### Computed values for crystals of space group P3m1 that contain nitrogen: mean nearest-neighbour distance, formation energy and density

The table covers 14 crystals of space group P3m1 that contain nitrogen. Its columns give the mean nearest-neighbour distance, formation energy and density, as calculated with PBE in VASP 6.6.1. Unlike the other values, the mean atomic mass follows directly from the formula.

```
crystal,mean nearest-neighbour distance (Å),mean atomic mass (u),formation energy (eV/atom),density (g/cm³)
Ga4In2As3N3,2.2999,64.61,-0.033,6.069
Al3Ga3SbN5,1.9931,40.16,-0.634,4.839
TaRuN2,1.9864,77.51,-0.264,10.179
AlBN2,1.6491,16.45,-0.934,3.271
Ta4NbVC2N4,2.2043,78.97,-0.848,12.139
Al2Ga2AsN3,1.9927,38.79,-0.551,4.672
HfTiN2,2.1901,63.59,-1.723,9.876
AlGa4SbN6,1.9748,42.64,-0.338,5.657
ZrTiMo4N6,2.1763,50.58,-0.740,8.098
Al2B2PN3,1.7115,18.57,-0.773,3.090
NbRuN,2.1123,69.33,-0.157,8.900
W2MoN3,1.9966,84.28,-0.113,11.770
In2SbN,2.3739,91.35,0.327,6.089
Al3GaAs2N6,1.9302,32.05,-0.389,4.121
```

In2SbN has the largest mean nearest-neighbour distance in the table (2.3739 Å). The smallest belongs to AlBN2 (1.6491 Å). Most crystals with a larger mean nearest-neighbour distance also show a higher mean atomic mass. Ga4In2As3N3 and W2MoN3 are an exception. Ga4In2As3N3 has the larger mean nearest-neighbour distance (2.2999 Å against 1.9966 Å). Yet its mean atomic mass is lower, at 64.61 u against 84.28 u. ZrTiMo4N6 and TaRuN2 likewise depart from the pattern. Although ZrTiMo4N6 has a larger mean nearest-neighbour distance (2.1763 Å versus 1.9864 Å), its mean atomic mass is lower (50.58 u versus 77.51 u). With a mean nearest-neighbour distance of 1.9931 Å, Al3Ga3SbN5 is close to W2MoN3 at 1.9966 Å. Yet the mean atomic mass of Al3Ga3SbN5 is 40.16 u, against 84.28 u for W2MoN3.

Volumes calculated with PBE are usually slightly larger than measured, so the densities come out slightly too low. Not every crystal listed here is known to be possible to make. Calculations of this kind cannot decide this, and some of the crystals exist only on paper.